### Table of defect formation energy and gap between filled and empty levels for tin vacancies

Calculated values only: defect formation energy and gap between filled and empty levels of 15 tin vacancies, obtained with VASP 6.6.1 at the PBE+D3(BJ) level.

```
crystal     crystal structure                                                                defect  defect formation energy (eV)  gap between filled and empty levels (eV)
Sn4SeS7                    Cm                            Sn vacancy (site 1 of 4), cell of 23 atoms                         3.423                                      0.67
TiSnS4                  P-3m1                                          Sn vacancy, cell of 23 atoms                         3.403                                      0.34
HfSn3S8                    Cm                            Sn vacancy (site 2 of 3), cell of 23 atoms                         3.376                                      0.00
ZrHfSn2S8                P3m1                            Sn vacancy (site 2 of 2), cell of 35 atoms                         3.352                                      0.00
GeSn3Se8                 P2/m                            Sn vacancy (site 3 of 3), cell of 23 atoms                         3.165                                      0.00
ZrSnSe4                 P-3m1                                          Sn vacancy, cell of 23 atoms                         3.056                                      0.07
ZrSn2S6                  C2/m                                          Sn vacancy, cell of 26 atoms                         3.029                                      0.53
TiSn3Se8                P-3m1                            Sn vacancy (site 2 of 2), cell of 35 atoms                         2.974                                      0.00
TiSn2Se3S3               P3m1                            Sn vacancy (site 1 of 2), cell of 35 atoms                         2.951                                      0.30
HfSnSe4                 P-3m1                                          Sn vacancy, cell of 23 atoms                         2.869                                      0.26
Sn2SeS3                  P3m1                   Sn vacancy (next to 3 S and 3 Se), cell of 23 atoms                         2.832                                      0.63
Sn2Se3S                  P3m1                           Sn vacancy (next to 6 Se), cell of 23 atoms                         2.765                                      0.34
MgZn2Sn3O6                 Pm                            Sn vacancy (site 3 of 3), cell of 23 atoms                         1.938                                      0.61
ZnSnSe2                   R3m                                          Sn vacancy, cell of 27 atoms                         1.804                                      0.00
SnSe2               CdI2 type  Sn vacancy, −1% biaxial strain in the (0001) plane, cell of 26 atoms                         1.753                                      0.09
```

Within this set, the gap between filled and empty levels cannot be read off from the defect formation energy. Compare the Sn vacancy in ZrSnSe4 and the Sn vacancy in ZrSn2S6. Their defect formation energies almost match (3.056 eV, 3.029 eV), while their gaps between filled and empty levels differ clearly (0.07 eV, 0.53 eV).

Neutral defects only. Atoms are exchanged with the pure elements in computing the energies.